## Bulk modulus, Debye temperature and longitudinal speed of sound in crystals of three elements

For 13 crystals of three elements, the bulk modulus, Debye temperature and longitudinal speed of sound given below were obtained from MACE-MPA-0 calculations performed in MACE.

| crystal | structure | bulk modulus (GPa) | elastic Debye temperature (K) | longitudinal speed of sound (km/s) |
|---|---|---|---|---|
| Ge4TeS3 | R3m | 16 | 157 | 2.5 |
| LaZnPt2 | P6_3/mmc | 125 | 221 | 3.7 |
| NbOsO4 | Cmmm | 215 | 331 | 5.7 |
| MgZn4S5 | I-4m2 | 68 | 337 | 5.4 |
| Zn2RhRu | Heusler | 150 | 369 | 4.9 |
| AlCu2Mo | P4/mmm | 179 | 381 | 5.7 |
| Co3PtSi4 | Amm2 | 165 | 408 | 5.5 |
| Fe5Ni4Pt | Pmmm | 184 | 423 | 5.5 |
| TiInO3 | R3c | 156 | 430 | 6.2 |
| LiPO2 | R-3m | 76 | 437 | 6.0 |
| MnCoNi6 | Pmm2 | 186 | 461 | 5.9 |
| TaNiO4 | Cmmm | 135 | 469 | 5.7 |
| TaSi3C4 | P-43m | 152 | 554 | 6.8 |

Crystals with a higher longitudinal speed of sound tend to have a higher Debye temperature. The tendency does not hold for TiInO3 relative to TaNiO4: with 6.2 km/s against 5.7 km/s, TiInO3 has the higher longitudinal speed of sound, but its Debye temperature of 430 K is lower than that of TaNiO4, 469 K. NbOsO4 and Co3PtSi4 do not follow the tendency either. The longitudinal speed of sound of NbOsO4 (5.7 km/s) is higher than that of Co3PtSi4 (5.5 km/s), and the Debye temperature of NbOsO4 (331 K) is nevertheless lower than that of Co3PtSi4 (408 K). The longitudinal speed of sound ranges from 2.5 km/s for Ge4TeS3 to 6.8 km/s for TaSi3C4.